Here are 9 films with (11-20) faces. The columns show electron affinity, ionisation energy and minimum direct gap. These are calculated values. The method is PBE, and the program is Quantum ESPRESSO.

```
crystal              crystal structure                    film  electron affinity (eV)  ionisation energy (eV)  minimum direct gap (eV)
NaCuCl2(11-20)                    P3m1                   8.1 Å                     2.5                   4.591                    2.067
Zn3Cd2S5(11-20)                    R3m                   7.9 Å                     4.1                   6.118                    2.044
Ga2In3As3P2(11-20)                 R3m                   4.2 Å                     3.6                   5.316                    1.835
AlInS3(11-20)                      R3c                  12.7 Å                     4.9                   6.378                    1.464
Al2Ga3Sb3As2(11-20)                R3m                   8.5 Å                     4.0                   4.802                    1.184
SiGeSn2(11-20)                    P3m1         8.6 Å, H-capped                     3.7                   4.575                    0.886
Cs2O(11-20)                          –  8 Å, Cs at the surface                     1.4                   2.025                    0.629
SiPbC2(11-20)                      R3m                   6.8 Å                     3.6                   3.805                    0.256
SrTiNi2Sb2(11-20)                  R3m                   8.6 Å                     3.5                   3.718                    0.181
```

- A higher ionisation energy mostly goes with a larger electron affinity. The link is not strict.
- NaCuCl2(11-20) and SiPbC2(11-20) break this trend. NaCuCl2(11-20) has the higher ionisation energy of the two, 4.591 eV against 3.805 eV. Yet its electron affinity is smaller: 2.5 eV against 3.6 eV.
- The top value of the ionisation energy belongs to AlInS3(11-20): 6.378 eV. The bottom value belongs to Cs2O(11-20): 2.025 eV.